# Worked example: outward shift of the neighbours, maximum shift of a host atom and defect formation energy of point defects in crystals that contain indium

In the table that follows, each of 10 point defects in crystals that contain indium is listed with its outward shift of the neighbours, maximum shift of a host atom and defect formation energy, as calculated in the unnamed code with PBE.

```
crystal    crystal structure                                                                  defect  mean outward shift of neighbours (Å)  max. shift of a host atom (Å)  defect formation energy (eV)
AlIn2As3                P3m1                              As vacancy (site 1 of 6), cell of 47 atoms                                 -0.08                            0.9                          3.17
Y2InTl5               I4/mmm               Tl vacancy (next to 2 In, 6 Tl and 4 Y), cell of 31 atoms                                 -0.07                            0.2                          0.54
ScInO3              P6_3/mmc                                     Sc-on-In antisite, cell of 30 atoms                                 -0.05                            0.0                         -4.53
In4SbAsP2               Amm2              As-on-In antisite (next to 2 P and 2 Sb), cell of 32 atoms                                 -0.04                            0.1                          1.25
GaIn6Sb7                 R3m                       In-on-Sb antisite (site 5 of 7), cell of 42 atoms                                 -0.02                            0.1                          1.27
InAs                    Imm2  As vacancy, +2.25% biaxial strain in the (110) plane, cell of 31 atoms                                  0.04                            0.5                          2.38
In4SbP3                 P3m1                       Sb-on-In antisite (site 3 of 4), cell of 32 atoms                                  0.08                            0.1                          1.63
Y3InN4                  R-3m  In vacancy, +1.2% biaxial strain in the (0001) plane, cell of 31 atoms                                  0.13                            0.1                          4.85
Sc3InN4                 C2/m                              Sc vacancy (site 2 of 4), cell of 31 atoms                                  0.15                            0.2                          8.89
ScInN2                P4/mmm                                            Sc vacancy, cell of 31 atoms                                  0.15                            0.2                          8.47
```

If we order the crystals by outward shift of the neighbours, the defect formation energy mostly increases along the list, so a larger outward shift of the neighbours tends to come with a higher defect formation energy. The As-on-In antisite in In4SbAsP2 and the As vacancy in AlIn2As3 go against this tendency. The As-on-In antisite in In4SbAsP2 has the larger outward shift of the neighbours (-0.04 Å against -0.08 Å), yet its defect formation energy is lower: 1.25 eV against 3.17 eV.